Here we look at 7 crystals that contain molybdenum. For each of them the table gives the density, Poisson's ratio and effective electron mass, calculated with rev-vdW-DF2 in Quantum ESPRESSO 7.5.

```json
[
  {"crystal": "WMoTe4", "structure": "P-6m2", "density (g/cm³)": 8.524, "Poisson's ratio": 0.192, "electron mass (mₑ)": 0.5},
  {"crystal": "MoTe2", "structure": "P6_3/mmc", "density (g/cm³)": 7.617, "Poisson's ratio": 0.197, "electron mass (mₑ)": 0.5},
  {"crystal": "MoTeSe", "structure": "P6_3mc", "density (g/cm³)": 7.303, "Poisson's ratio": 0.210, "electron mass (mₑ)": 0.5},
  {"crystal": "WMoSe4", "structure": "P-6m2", "density (g/cm³)": 8.031, "Poisson's ratio": 0.206, "electron mass (mₑ)": 0.5},
  {"crystal": "MoSe2", "structure": "P6_3/mmc", "density (g/cm³)": 6.863, "Poisson's ratio": 0.211, "electron mass (mₑ)": 0.6},
  {"crystal": "WMoS4", "structure": "P-6m2", "density (g/cm³)": 6.277, "Poisson's ratio": 0.217, "electron mass (mₑ)": 0.6},
  {"crystal": "MoS2", "structure": "P6_3/mmc", "density (g/cm³)": 4.936, "Poisson's ratio": 0.217, "electron mass (mₑ)": 0.6}
]
```

The series WMoS4 0.217, WMoSe4 0.206, WMoTe4 0.192 differs in a single element, taken further down the same group each time. Along it the Poisson's ratio drops at every step. If we compare the density with the Poisson's ratio, we see a general tendency for a higher density to come with a lower Poisson's ratio.

WMoSe4 and MoTe2 are one example that goes against this tendency. WMoSe4 has the higher density (8.031 g/cm³ against 7.617 g/cm³), but its Poisson's ratio is higher: 0.206 against 0.197. Among the crystals, 3 contain tellurium. Their mean Poisson's ratio is 0.200, against 0.213 for the other crystals.